### Calculated maximum shift of a host atom and defect formation energy of germanium vacancies

We collect here the maximum shift of a host atom and defect formation energy of 18 germanium vacancies. Each value was computed with MACE-MPA-0+D3(BJ) using MACE.

| crystal | crystal structure | defect | max. shift of a host atom (Å) | defect formation energy (eV) |
|---|---|---|---|---|
| GeSiC2 | R3m | Ge vacancy, cell of 27 atoms | 0.16 | 3.2 |
| Ge3N4 | P31c | Ge vacancy (site 2 of 2), cell of 27 atoms | 0.16 | 8.5 |
| Sr3GeO5 | P-43m | Ge vacancy, cell of 35 atoms | 0.27 | 10.2 |
| ScNbGe2O8 | I-4 | Ge vacancy (site 1 of 2), cell of 23 atoms | 0.12 | 10.2 |
| GeSnO4 | Pmn2_1 | Ge vacancy, cell of 23 atoms | 0.26 | 10.9 |
| SiGe4SnN8 | R3m | Ge vacancy (4-fold site), cell of 27 atoms | 0.22 | 6.6 |
| Si2GeO6 | C2 | Ge vacancy, cell of 35 atoms | 0.23 | 12.6 |
| GeS2 | P4_2/nmc | Ge vacancy, cell of 23 atoms | 1.69 | 1.4 |
| Ge3Sn3N8 | R-3m | Ge vacancy (6-fold site), cell of 27 atoms | 0.17 | 5.5 |
| Si3Ge3N8 | P-6 | Ge vacancy, cell of 41 atoms | 0.18 | 9.3 |
| Cr2MoGe6 | C222 | Ge vacancy (next to 2 Cr, 5 Ge and 3 Mo), cell of 35 atoms | 0.32 | 0.5 |
| HfGeO4 | Cmmm | Ge vacancy, cell of 23 atoms | 0.48 | 10.7 |
| Co4Si3Ge | R3 | Ge vacancy, cell of 31 atoms | 0.13 | 1.7 |
| SiGeN2O | Cm | Ge vacancy, cell of 29 atoms | 0.20 | 9.1 |
| SiGe5N8 | Pm | Ge vacancy (site 3 of 5), cell of 27 atoms | 0.23 | 9.1 |
| Ge2SiN4 | R3m | Ge vacancy (6-fold site), cell of 27 atoms | 0.16 | 7.1 |
| SiGe2SnO8 | Cmm2 | Ge vacancy (site 1 of 2), cell of 23 atoms | 0.17 | 10.3 |
| ZnGeAs2 | I-42d | Ge vacancy, cell of 31 atoms | 0.42 | 2.3 |

The maximum shift of a host atom and the defect formation energy do not appear to be related in any clear way in these data.

Only neutral defects are treated. The reference for the exchanged atoms is the pure elements.